### Maximum zone-centre phonon frequency without LO shift, mean nearest-neighbour distance and formation energy for a set of crystals of space group Pm that contain sulfur

For this report I calculated the maximum zone-centre phonon frequency without LO shift, mean nearest-neighbour distance and formation energy of 10 crystals of space group Pm that contain sulfur, using PET-MAD-S 1.6 in UPET, and the results are gathered in the table below. Unlike the other columns, the mean atomic mass comes straight from the formula rather than from the calculations.

```
crystal      mean atomic mass (u)  max. phonon at Γ, no LO shift (cm⁻¹)  mean nearest-neighbour distance (Å)  formation energy (eV/atom)
Hg4TeSe2S                   140.0                                   239                                 2.64                     -0.2190
Hg6TeSe3S2                  136.0                                   241                                 2.64                     -0.2265
MgHg3SeS3                   100.2                                   330                                 2.53                     -0.5690
Cd6TeSe3S2                   91.9                                   267                                 2.61                     -0.7381
Ga2Au2SeS3                   88.6                                   343                                 2.44                     -0.2525
Zn8Te3Se3S2                  75.4                                   296                                 2.44                     -0.7577
Zn6TeSe3S2                   68.4                                   301                                 2.41                     -0.8487
Cu6MoSnS8                    53.3                                   406                                 2.28                     -0.4730
Cu2SeC2SN2                   36.3                                  2080                                 1.49                      0.1520
Al4SeS3                      35.4                                   472                                 2.32                     -0.9200
```

The data suggest that the mean atomic mass tends to increase with the mean nearest-neighbour distance, even if not every crystal follows this. One exception concerns Cd6TeSe3S2 and MgHg3SeS3. The mean nearest-neighbour distance is larger for Cd6TeSe3S2 (2.61 Å) than for MgHg3SeS3 (2.53 Å), while the mean atomic mass of Cd6TeSe3S2, at 91.9 u, is lower than that of MgHg3SeS3, at 100.2 u.